# The density and mean nearest-neighbour distance of crystals that contain hafnium

We consider here 7 crystals that contain hafnium, whose density and mean nearest-neighbour distance were computed with r2SCAN in VASP 6.6.1 and are listed in the table that follows. The mean atomic mass depends only on the formula and is therefore not a calculated quantity.

| crystal | density (g/cm³) | mean atomic mass (u) | mean nearest-neighbour distance (Å) |
|---|---|---|---|
| Hf2TaC (Imm2) | 13.8 | 137.49 | 2.3009 |
| ZrHf2CN (R3m) | 10.7 | 94.84 | 2.2349 |
| ZrHf3C3O (Pmmm) | 11.4 | 84.84 | 2.2787 |
| ZrHf2Pb3O9 (Cm) | 9.3 | 80.92 | 2.1105 |
| HfTiV2Se8 (Cmm2) | 5.8 | 80.00 | 2.5012 |
| SrHf2PbO6 (Fm-3m) | 9.0 | 74.78 | 2.2243 |
| HfSn3O8 (P-42m) | 8.1 | 55.22 | 2.0211 |

At 13.8 g/cm³, the density of Hf2TaC is the highest in the table, whereas that of HfTiV2Se8, at 5.8 g/cm³, is the lowest. Taken as a whole, the table shows the mean atomic mass increasing with the density, albeit not in every case. The tendency does not hold for ZrHf3C3O and ZrHf2CN. Although the density of ZrHf3C3O is higher (11.4 g/cm³ as against 10.7 g/cm³), its mean atomic mass of 84.84 u is lower than the 94.84 u of ZrHf2CN. Why should ZrHf2CN be less dense than ZrHf3C3O when its atoms are heavier? The answer is the volume per atom, 14.72 Å³ for ZrHf2CN as against 12.39 Å³, which more than offsets the greater mass. Those crystals that contain carbon, 3 in number, average 12.0 g/cm³ in density, whereas the rest average 8.1 g/cm³.